Table of band gap and formation energy: crystals that contain magnesium

SIESTA calculations with PBE gave the band gap and formation energy of the 11 crystals that contain magnesium set out in the table. Mean atomic masses are worked out from the formulae alone and are not part of the computed results.

| crystal | mean atomic mass (u) | band gap (eV) | formation energy (eV/atom) |
|---|---|---|---|
| Mg6AlSn (P-6m2) | 36.4 | 0.000 | -0.0579 |
| Mg2TiGeO6 (R3) | 26.5 | 3.086 | -2.5289 |
| Mg4SiGeO8 (P3m1) | 23.3 | 3.591 | -2.5773 |
| Mg10InPb (P-62m) | 47.1 | 0.000 | -0.0344 |
| Cs2Mg3SeN2 (P6/mmm) | 55.7 | 0.197 | -0.4477 |
| Mg14CdSb (P-6m2) | 35.9 | 0.000 | -0.0520 |
| Na2MgMn3O8 (R-3m) | 25.9 | 1.104 | -2.0212 |
| Na8Mg3InPb4 (P-6m2) | 75.0 | 0.000 | -0.1387 |
| SrMgCuP2 (P3m1) | 47.5 | 0.000 | -0.6727 |
| Mg5Zn5Ag2 (Pm) | 55.3 | 0.000 | 0.0208 |
| MgS3 (Pmm2) | 30.1 | 0.000 | -0.5238 |

Taken across the table, the crystals with the larger band gap mostly show the lower formation energy. It does not hold for Cs2Mg3SeN2 against SrMgCuP2: band gap 0.197 eV against 0.000 eV, but formation energy -0.4477 eV/atom against -0.6727 eV/atom, so the formation energy of Cs2Mg3SeN2 is higher. Averaged over the 3 crystals that contain oxygen, the formation energy is -2.3758 eV/atom. For the remainder the average is -0.2383 eV/atom.